The density, shear modulus and lattice parameter a of crystals of space group P4/nmm

The table summarizes PET-MAD-S 1.6+D3(BJ) results from UPET 0.3.1 for the density, shear modulus and lattice parameter a of 10 crystals of space group P4/nmm.

```
crystal  density (g/cm³)  shear modulus (GPa)  a (Å)
YScN2                5.2               138.40   3.33
ZrSiSe               6.0                66.02   3.60
BaZnPF               5.3                35.25   4.12
Li6SbAs              3.3                32.52   4.40
BaSrF4               4.7                31.43   4.21
BaZnAsF              5.8                31.28   4.20
BaZnSbF              6.0                25.90   4.41
NaLiSe               2.9                20.10   4.46
BaPbF4               6.7                16.23   4.53
KAgTe                5.2                13.08   4.73
```

- In this set the shear modulus and the lattice parameter a pull in opposite directions: where the shear modulus is higher, the lattice parameter a is mostly smaller.
- Not every crystal follows this pattern. Compare Li6SbAs and BaZnAsF, whose shear modulus values are 32.52 GPa and 31.28 GPa, respectively. Although the shear modulus of Li6SbAs is higher, its lattice parameter a (4.40 Å) is larger than that of BaZnAsF (4.20 Å).
- The shear modulus spans from 13.08 GPa for KAgTe up to 138.40 GPa for YScN2.